Computed electron affinity and band gap for a set of films with (11-20) faces

We begin with a table of 14 films with (11-20) faces and their electron affinity and band gap. The values come from calculations with HSE06@PBE, carried out in GPAW 26.7.0. The crystal structures were relaxed beforehand with PBEsol, a different method from the one used for these values.

| crystal | crystal structure | film | electron affinity (eV) | band gap (eV) |
|---|---|---|---|---|
| Cd2SeS(11-20) | R3m | 4.2 Å | 3.58 | 2.84 |
| CsKBr2(11-20) | P-3m1 | 9.4 Å | 1.45 | 5.15 |
| AlSb(11-20) | wurtzite | 6.5 Å | 4.31 | 1.03 |
| Al2AsP(11-20) | R3m | 15.8 Å | 4.16 | 1.74 |
| InAlN2(11-20) | R3m | 9.9 Å | 4.06 | 1.96 |
| ZnS(11-20) | wurtzite | 7.6 Å | 3.09 | 3.94 |
| AlIn2P3(11-20) | P3m1 | 4.1 Å | 3.40 | 2.64 |
| CdZnS2(11-20) | R3m | 5.9 Å | 3.59 | 3.07 |
| CaCdF4(11-20) | R-3m | 7.6 Å | 2.56 | 6.14 |
| GeSnTeS(11-20) | R3m | 4.1 Å | 3.62 | 1.56 |
| AlBN2(11-20) | P3m1 | 7.1 Å | 2.16 | 3.68 |
| SnC(11-20) | wurtzite | 5.3 Å, H-capped | 1.68 | 3.84 |
| BaPbS2(11-20) | R-3m | 8.7 Å | 1.72 | 2.72 |
| ZnSiN2(11-20) | R3m | 9.2 Å | 3.81 | 2.57 |

Among the crystals in the table, AlSb(11-20) has the largest electron affinity (4.31 eV), and CsKBr2(11-20) has the smallest electron affinity (1.45 eV). There is a tendency in the table for the electron affinity to be smaller where the band gap is larger. The tendency is not without exceptions. Compare ZnS(11-20) with BaPbS2(11-20): the band gap of ZnS(11-20), 3.94 eV, is larger than the 2.72 eV of BaPbS2(11-20), and yet the electron affinity of ZnS(11-20), 3.09 eV, is larger than that of BaPbS2(11-20), 1.72 eV.